Results: density of states near the Fermi level and maximum shift of a host atom of point defects in crystals that contain palladium

This section reports the density of states near the Fermi level and maximum shift of a host atom of 9 point defects in crystals that contain palladium. The values were calculated with the unnamed code, using r2SCAN+D3(BJ)-ATM.

```
crystal,crystal structure,defect,DOS within 0.4 eV of the Fermi level (states/eV per atom),max. shift of a host atom (Å)
Th3HfPd12,P-3m1,"H interstitial, cell of 33 atoms",0.2,0.075
Pd5GeSn,P4/mmm,"Pd vacancy (12-fold site), cell of 27 atoms",0.2,0.042
PdPt5Se12,C2/m,"Pt interstitial, cell of 37 atoms",0.3,1.428
Cu4Pd,I4/m,"B interstitial, cell of 31 atoms",0.3,0.133
Cu2AuPd6Sn3,Pmmm,"Cu-on-Sn antisite (next to 2 Au, 2 Cu and 8 Pd), cell of 24 atoms",0.3,0.190
CuPd2Sn,P4/mmm,"Sn-on-Pd antisite, cell of 32 atoms",0.4,0.195
ZrPdAs,P-62m,"As interstitial, cell of 28 atoms",0.4,1.234
ScPd6Sb,P4/mmm,"Sc vacancy, cell of 31 atoms",0.5,0.040
PdPt,P4/mmm,"Pd vacancy, cell of 31 atoms",1.4,0.099
```

No tendency linking the density of states near the Fermi level to the maximum shift of a host atom could be identified from these data. The maximum shifts of a host atom range from 0.040 Å for the Sc vacancy in ScPd6Sb to 1.428 Å for the Pt interstitial in PdPt5Se12.